Below are the defect formation energy, maximum gap near the Fermi level and maximum shift of a host atom of 7 point defects in crystals that contain tin. They were calculated with PBE+D3(BJ). The program was the unnamed code.

| crystal | crystal structure | defect | defect formation energy (eV) | max. gap near the Fermi level (eV) | max. shift of a host atom (Å) |
|---|---|---|---|---|---|
| HfSn2SeS5 | P3m1 | S-on-Se antisite, cell of 36 atoms | -0.4 | 0.8 | 0.028 |
| Zr2Sn2Se5S3 | Cm | Zr vacancy (next to 2 S and 4 Se), cell of 23 atoms | 6.7 | 0.7 | 1.263 |
| SnS2 | CdI2 type | S interstitial, +1.6% biaxial strain in the (0001) plane, cell of 28 atoms | 2.1 | 0.5 | 1.494 |
| TiSn2Se3S3 | P3m1 | S-on-Sn antisite (site 1 of 2), cell of 36 atoms | 2.1 | 0.2 | 0.095 |
| MgSn5O6 | Cm | Sn vacancy (site 5 of 5), cell of 35 atoms | 2.6 | 0.9 | 0.307 |
| Zr2TiSnN4Cl4 | Fmm2 | Ti-on-Zr antisite, cell of 36 atoms | 0.8 | 1.3 | 0.188 |
| PtSnS4 | P2/m | S-on-Pt antisite, cell of 24 atoms | 2.5 | 0.8 | 0.253 |

No crystal in the table has a maximum gap near the Fermi level above that of the Ti-on-Zr antisite in Zr2TiSnN4Cl4, which is 1.3 eV. None has a maximum gap near the Fermi level below that of the S-on-Sn antisite in TiSn2Se3S3, which is 0.2 eV. No clear link between the maximum gap near the Fermi level and the maximum shift of a host atom appears in this table. Consider the 3 crystals that contain selenium. Their maximum gap near the Fermi level has a mean of 0.6 eV. The other crystals have a mean maximum gap near the Fermi level of 0.9 eV.

We consider neutral defects only. Each energy assumes that atoms are exchanged with the pure elements.